### Calculated distance to the site's neighbours and change in volume per atom of point defects in crystals that contain boron

For 17 point defects in crystals that contain boron, the table gives the distance to the site's neighbours and change in volume per atom obtained from PBEsol calculations in VASP 6.6.1.

| crystal | crystal structure | defect | mean distance to neighbours (Å) | change in volume (%) |
|---|---|---|---|---|
| B4PN3 | Pmm2 | C-doped, cell of 32 atoms | 1.628 | −4.5 |
| In2B3N5 | Imm2 | 20% C | 1.754 | 1.4 |
| Al2B3As5 | R3m | C-doped, cell of 30 atoms | 1.798 | −4.9 |
| B2PN | Cm | 8.33% Zn | 1.936 | 10.1 |
| BP | zinc blende | Se-doped, cell of 54 atoms | 2.065 | 0.6 |
| CoB | Pnma | 6.25% Fe | 2.081 | 0.1 |
| FeBO3 | R-3c | Mg-doped, cell of 40 atoms | 2.086 | −0.1 |
| FeCoB2 | P2_1/m | 12.5% Mn | 2.129 | 0.3 |
| HfTiBN | R3m | 14.3% C | 2.224 | 0.4 |
| Sc3InB | Pm-3m | N-doped, cell of 35 atoms | 2.246 | −2.2 |
| MoB | Cmcm | Mn-doped, cell of 28 atoms | 2.281 | −1.1 |
| LaRh3B | Pm-3m | 25% Al | 2.316 | 5.6 |
| Co23B6 | Fm-3m | Fe-doped, cell of 29 atoms | 2.327 | 0.1 |
| Cr2AlB2 | Cmmm | Cd-doped, cell of 25 atoms | 2.358 | 2.7 |
| Mo5SiB2 | I4/mcm | In-doped, cell of 32 atoms | 2.699 | 2.2 |
| YRu3B2 | P6/mmm | Hf-doped, cell of 36 atoms | 3.083 | −0.6 |
| BaB6 | Pm-3m | La-doped, cell of 28 atoms | 3.093 | −2.3 |

The change in volume per atom gives no clear indication of the distance to the site's neighbours here. Of all entries, B2PN with 8.33% Zn shows the largest change in volume per atom and C-doped Al2B3As5 the smallest, with 10.1 % and −4.9 % respectively.